The table below lists the calculated volume per atom, minimum direct gap, density and effective hole mass of 7 crystals of two elements. All values were obtained with LAK in VASP 6.6.1.

| crystal | volume per atom (Å³) | minimum direct gap (eV) | density (g/cm³) | hole mass (mₑ) |
|---|---|---|---|---|
| CsI (rock salt) | 58.35 | 4.22 | 3.70 | 1.2 |
| CdSe (wurtzite) | 30.49 | 1.26 | 5.21 | 0.3 |
| SrS (rock salt) | 28.04 | 3.61 | 3.54 | 0.6 |
| AlAs (Pa-3) | 21.88 | 1.02 | 3.87 | 0.2 |
| ZnS (P6_3mc) | 20.34 | 3.03 | 3.98 | 0.5 |
| CeO2 (fluorite) | 13.81 | 2.24 | 6.90 | 1.5 |
| AlN (wurtzite) | 10.48 | 5.36 | 3.25 | 0.7 |

The volume per atom ranges from 10.48 Å³ for AlN to 58.35 Å³ for CsI. Knowing the effective hole mass of one of these crystals says little about its volume per atom.